Quantum ESPRESSO 7.5 calculations with PBEsol provided the densities of states near the Fermi level of the 10 crystals that contain calcium in the table. Values of the mean atomic mass were not calculated but follow from the composition stated in the formula.

```json
[
  {"crystal": "CaCd2N2", "structure": "I4/mmm", "DOS within 0.2 eV of the Fermi level (states/eV per atom)": 0.43, "mean atomic mass (u)": 58.6},
  {"crystal": "CaBe2Ge2", "structure": "P4/nmm", "DOS within 0.2 eV of the Fermi level (states/eV per atom)": 0.17, "mean atomic mass (u)": 40.7},
  {"crystal": "CaVO3", "structure": "cubic perovskite", "DOS within 0.2 eV of the Fermi level (states/eV per atom)": 0.30, "mean atomic mass (u)": 27.8},
  {"crystal": "CaLa2HfZn4", "structure": "R-3m", "DOS within 0.2 eV of the Fermi level (states/eV per atom)": 0.96, "mean atomic mass (u)": 94.7},
  {"crystal": "Ca2MgHgPd", "structure": "Imm2", "DOS within 0.2 eV of the Fermi level (states/eV per atom)": 0.57, "mean atomic mass (u)": 82.3},
  {"crystal": "CaAlCd", "structure": "P-62m", "DOS within 0.2 eV of the Fermi level (states/eV per atom)": 0.58, "mean atomic mass (u)": 59.8},
  {"crystal": "Ca2LiRuO6", "structure": "I4/m", "DOS within 0.2 eV of the Fermi level (states/eV per atom)": 0.44, "mean atomic mass (u)": 28.4},
  {"crystal": "SrCaNb2O6", "structure": "I-42m", "DOS within 0.2 eV of the Fermi level (states/eV per atom)": 0.29, "mean atomic mass (u)": 41.0},
  {"crystal": "Ca2MgZnPd", "structure": "Imm2", "DOS within 0.2 eV of the Fermi level (states/eV per atom)": 0.59, "mean atomic mass (u)": 55.3},
  {"crystal": "CaSn", "structure": "Cmcm", "DOS within 0.2 eV of the Fermi level (states/eV per atom)": 0.51, "mean atomic mass (u)": 79.4}
]
```

CaLa2HfZn4 has the highest density of states near the Fermi level in the table, 0.96 states/eV per atom. The lowest value, 0.17 states/eV per atom, belongs to CaBe2Ge2. In general, the mean atomic mass is higher where the density of states near the Fermi level is higher. Although Ca2MgZnPd has a higher density of states near the Fermi level than CaSn (0.59 states/eV per atom and 0.51 states/eV per atom), its mean atomic mass of 55.3 u is lower than the 79.4 u of CaSn. Another exception concerns CaVO3 and CaBe2Ge2. The density of states near the Fermi level of CaVO3, 0.30 states/eV per atom, is higher than that of CaBe2Ge2, 0.17 states/eV per atom, yet the mean atomic mass of CaVO3, 27.8 u, is lower than that of CaBe2Ge2, 40.7 u. Averaged over the 3 crystals that contain oxygen, the density of states near the Fermi level is 0.34 states/eV per atom. Over the other crystals it is 0.54 states/eV per atom.